Table of ionisation energy, minimum direct gap and electron affinity: single layers

Using SIESTA 5.4.2, the ionisation energy, minimum direct gap and electron affinity of 10 single layers were calculated with optB88-vdW. The results are set out in the table below. The crystal structures had been relaxed beforehand with another method, PBE+D3(BJ).

| crystal | ionisation energy (eV) | minimum direct gap (eV) | electron affinity (eV) |
|---|---|---|---|
| Hg2GeO4 | 6.7 | 2.8 | 4.12 |
| ZrSnS4 | 6.6 | 0.8 | 6.40 |
| Zr3HfS8 | 6.4 | 1.1 | 5.39 |
| LaYI2O2 | 6.4 | 3.7 | 2.79 |
| HfSn3Se8 | 6.2 | 0.3 | 5.93 |
| SnP2S6 | 6.2 | 1.2 | 4.92 |
| MoSeS | 5.8 | 1.6 | 4.19 |
| BiSbTeSe2 | 5.8 | 1.3 | 4.81 |
| Sc2Te2Se | 5.3 | 0.9 | 5.05 |
| BiSbTe3 | 5.3 | 1.1 | 4.31 |

Crystals with a larger electron affinity mostly have a smaller minimum direct gap. The tendency has exceptions. One is SnP2S6, which has a larger electron affinity than BiSbTe3 (4.92 eV against 4.31 eV) but a minimum direct gap of 1.2 eV, larger than the 1.1 eV of BiSbTe3. Dividing the table into the 3 crystals that contain tin and those that do not gives mean minimum direct gap values of 0.8 eV and 1.8 eV respectively. The largest minimum direct gap in the table belongs to LaYI2O2, at 3.7 eV, and the smallest to HfSn3Se8, at 0.3 eV.